The following table holds the surface energy relative to the bulk and H2 and electron affinity of 8 films that contain silicon. Each value was obtained from an LDA calculation in CP2K.

```json
[
  {"crystal": "Si3Ge(100)", "crystal structure": "Fmm2", "film": "9.7 Å, H-capped", "surface energy against bulk and H2 (J/m²)": 0.065, "electron affinity (eV)": 3.523},
  {"crystal": "Si3Sn(100)", "crystal structure": "Pmma", "film": "4.0 Å, H-capped", "surface energy against bulk and H2 (J/m²)": 0.009, "electron affinity (eV)": 3.424},
  {"crystal": "SiGe(110)", "crystal structure": "zinc blende", "film": "7.9 Å, H-capped", "surface energy against bulk and H2 (J/m²)": 0.060, "electron affinity (eV)": 3.160},
  {"crystal": "SiGe4(100)", "crystal structure": "C2/m", "film": "5.7 Å, H-capped", "surface energy against bulk and H2 (J/m²)": 0.162, "electron affinity (eV)": 3.077},
  {"crystal": "Si2Ge3Sn(010)", "crystal structure": "Imm2", "film": "6.0 Å, H-capped", "surface energy against bulk and H2 (J/m²)": 0.080, "electron affinity (eV)": 3.048},
  {"crystal": "SiGe5(100)", "crystal structure": "Imm2", "film": "8.0 Å, H-capped", "surface energy against bulk and H2 (J/m²)": 0.144, "electron affinity (eV)": 2.955},
  {"crystal": "SiGe2Sn(110)", "crystal structure": "I-42d", "film": "4.2 Å, H-capped", "surface energy against bulk and H2 (J/m²)": 0.148, "electron affinity (eV)": 2.754},
  {"crystal": "SiC(10-10)", "crystal structure": "wurtzite", "film": "10.7 Å, H-capped", "surface energy against bulk and H2 (J/m²)": -0.273, "electron affinity (eV)": 2.237}
]
```

The electron affinity does not follow the surface energy relative to the bulk and H2 in any evident way. The electron affinity is largest for Si3Ge(100) (3.523 eV). It is smallest for SiC(10-10) (2.237 eV).